For 6 films with (10-10) faces, the mean nearest-neighbour distance, ionisation energy and minimum direct gap were calculated with PW91 using SIESTA, and the results are given in the following table.

| crystal | crystal structure | film | mean nearest-neighbour distance (Å) | ionisation energy (eV) | minimum direct gap (eV) |
|---|---|---|---|---|---|
| ZnO(10-10) | wurtzite | 8.5 Å | 1.933 | 6.0 | 1.24 |
| Rb2SnF6(10-10) | P-3m1 | 10.7 Å | 2.225 | 7.3 | 4.91 |
| ZnS(10-10) | – | 10 Å, S at the surface | 2.302 | 6.1 | 2.49 |
| Zn3TeS2(10-10) | – | 10 Å, Te at the surface | 2.382 | 4.2 | 0.89 |
| KAgBr2(10-10) | P-3m1 | 14.7 Å | 2.985 | 5.5 | 2.32 |
| BaNaP(10-10) | P-62m | 13.6 Å | 3.065 | 1.7 | 0.84 |

Of the crystals in the table, Rb2SnF6(10-10) had the largest minimum direct gap, at 4.91 eV, and BaNaP(10-10) the smallest, at 0.84 eV. The ionisation energy and the minimum direct gap generally rose together: a higher ionisation energy mostly went with a larger minimum direct gap. One exception was ZnO(10-10), whose ionisation energy of 6.0 eV was higher than the 5.5 eV of KAgBr2(10-10), while its minimum direct gap, 1.24 eV, was smaller than that of KAgBr2(10-10), 2.32 eV.